Computed change in volume per atom and distance to the site's neighbours of point defects in crystals that contain carbon

The table lists change in volume per atom and distance to the site's neighbours for 12 point defects in crystals that contain carbon. All values were calculated with PBE in the unnamed code.

```
crystal      crystal structure                                                             defect  change in volume (%)  mean distance to neighbours (Å)
Hf3TiC2N2                 P4mm                                         Se-doped, cell of 32 atoms                  3.96                           2.5221
VSiC2                     P3m1                                         In-doped, cell of 32 atoms                  2.98                           2.1616
Si4GeSnC2                   Pm                                         Sb-doped, cell of 32 atoms                  1.89                           2.3033
Ge3C                      C2/m                                                           3.33% Sb                  1.77                           2.2368
Ta2CN                     P3m1                      25% O, −3% biaxial strain in the (0001) plane                  0.90                           2.1827
LuNi2B2C                I4/mmm                                                             10% Cu                  0.68                           2.1605
HfTaC2                    R-3m                                          B-doped, cell of 28 atoms                  0.65                           2.3026
TaCrMoC3                  P3m1  N-doped, +1% biaxial strain in the (0001) plane, cell of 24 atoms                  0.59                           2.2262
Si3Ge2Sn2C3                R3m                                         Sb-doped, cell of 40 atoms                  0.54                           2.2274
TaSi4C5                   P3m1                                         Ga-doped, cell of 70 atoms                  0.50                           2.0475
SiC                     P6_3mc                                                            16.7% P                 −1.05                           1.8549
SiSn3C4                  P-43m                                         Ga-doped, cell of 32 atoms                 −1.42                           2.0859
```

On the whole, change in volume per atom follows distance to the site's neighbours: where the distance to the site's neighbours is larger, the change in volume per atom tends to be larger. Compare B-doped HfTaC2 with In-doped VSiC2. B-doped HfTaC2 has the larger distance to the site's neighbours, 2.3026 Å against 2.1616 Å, and still its change in volume per atom of 0.65 % is smaller than the 2.98 % of In-doped VSiC2.